A worked example: lattice parameter c and minimum direct gap in crystals of space group P2_12_12_1

We calculated the lattice parameter c and minimum direct gap of 7 crystals of space group P2_12_12_1 with r2SCAN, running the calculations in VASP 6.6.1. The table gathers the results. The mean atomic mass was not calculated in the usual sense. You can get it from the formula alone.

| crystal | mean atomic mass (u) | c (Å) | minimum direct gap (eV) |
|---|---|---|---|
| CsSb | 127.34 | 13.4508 | 0.79 |
| LuAgSe2 | 110.20 | 13.5768 | 1.60 |
| LaAgSe2 | 101.18 | 14.2709 | 1.99 |
| YAgSe2 | 88.68 | 13.7779 | 1.57 |
| ScAgSe2 | 77.69 | 13.2284 | 1.08 |
| La2WO6 | 61.96 | 10.3745 | 3.74 |
| BaGeO3 | 51.59 | 12.8816 | 4.40 |

The largest minimum direct gap belongs to BaGeO3 (4.40 eV), the smallest to CsSb (0.79 eV). There is a tendency here, though not a strict law. A larger minimum direct gap generally goes with a lower mean atomic mass. The trend breaks for LuAgSe2 and ScAgSe2: LuAgSe2 has a larger minimum direct gap (1.60 eV, against 1.08 eV for ScAgSe2), but the mean atomic mass of LuAgSe2 is higher, at 110.20 u against 77.69 u. In ScAgSe2 1.08 eV, YAgSe2 1.57 eV, LaAgSe2 1.99 eV, a single element is replaced by the next one down its group each time, and the minimum direct gap goes up with each replacement.